### Maximum atomic spin moment, mean nearest-neighbour distance and density of states near the Fermi level of crystals of space group R-3m

What follows is a table of maximum atomic spin moment, mean nearest-neighbour distance and density of states near the Fermi level for 7 crystals of space group R-3m, computed with r2SCAN in the unnamed plane-wave code. Unlike the other columns, the mean atomic mass follows from the formula alone.

```
crystal    max. spin moment of an atom (μB)  mean nearest-neighbour distance (Å)  mean atomic mass (u)  DOS within 0.2 eV of the Fermi level (states/eV per atom)
FePd                                    3.2                                2.667                    81                                                       0.85
Co3Au3Sn2                               1.9                                2.623                   126                                                       0.53
Fe4Ni                                   3.0                                2.528                    56                                                       0.81
CoNiSe2                                 0.8                                2.277                    69                                                       0.65
NiAuO2                                  1.1                                1.984                    72                                                       0.45
NiAgO2                                  1.0                                1.982                    50                                                       0.42
NiCuO2                                  1.1                                1.844                    39                                                       0.45
```

For NiAgO2 the density of states near the Fermi level is 0.42 states/eV per atom, the lowest in the set, whereas FePd reaches 0.85 states/eV per atom, the highest. In general, a higher density of states near the Fermi level comes with a larger mean nearest-neighbour distance in this table. Not every crystal follows the trend. For Fe4Ni the density of states near the Fermi level is 0.81 states/eV per atom, higher than the 0.53 states/eV per atom of Co3Au3Sn2, and still its mean nearest-neighbour distance (2.528 Å) is smaller than that of Co3Au3Sn2 (2.623 Å). Splitting the table, the 3 crystals that contain oxygen average 0.44 states/eV per atom in density of states near the Fermi level, and the others 0.71 states/eV per atom.